Table of minimum optical phonon frequency and density for crystals that contain indium

The following table gives minimum optical phonon frequency and density for 11 crystals that contain indium, as calculated by SIESTA 5.4.2 at the RPBE level.

```
crystal           min. optical phonon at Γ (cm⁻¹)  density (g/cm³)
In7Au4Bi (Amm2)                              26.9            9.383
AlInBi2 (R3m)                                29.5            6.083
GaInBiAs (Pmm2)                              37.8            5.864
GaInSe2 (P4/mmm)                             49.0            5.627
In2SbAs (P-4m2)                              44.8            5.101
InBiF4 (Cmmm)                               −45.0            4.915
In3As2P (Imm2)                               55.1            4.870
In2AsP (P3m1)                                37.8            4.780
GaIn2As2P (P3m1)                             42.1            4.751
GaInS2 (P4/mmm)                              62.3            4.725
AlInP2 (P-4m2)                              105.5            3.507
```

- The largest value of density belongs to In7Au4Bi (9.383 g/cm³), the smallest to AlInP2 (3.507 g/cm³).
- Crystals with a higher minimum optical phonon frequency tend to have a lower density.
- GaInSe2 departs from the tendency relative to In2AsP: minimum optical phonon frequency 49.0 cm⁻¹ against 37.8 cm⁻¹, density 5.627 g/cm³ against 4.780 g/cm³. Its density is thus higher although its minimum optical phonon frequency is higher.
- The tendency also fails for GaInBiAs relative to InBiF4. With minimum optical phonon frequency values of 37.8 cm⁻¹ and −45.0 cm⁻¹, GaInBiAs has the higher minimum optical phonon frequency, whereas its density of 5.864 g/cm³ is higher than the value of 4.915 g/cm³ for InBiF4.
- The 4 crystals that contain bismuth have a mean density of 6.561 g/cm³. For the others, the mean is 4.766 g/cm³.

Negative values in the phonon frequency table denote imaginary frequencies. A structure with an imaginary frequency is not stable in the given form.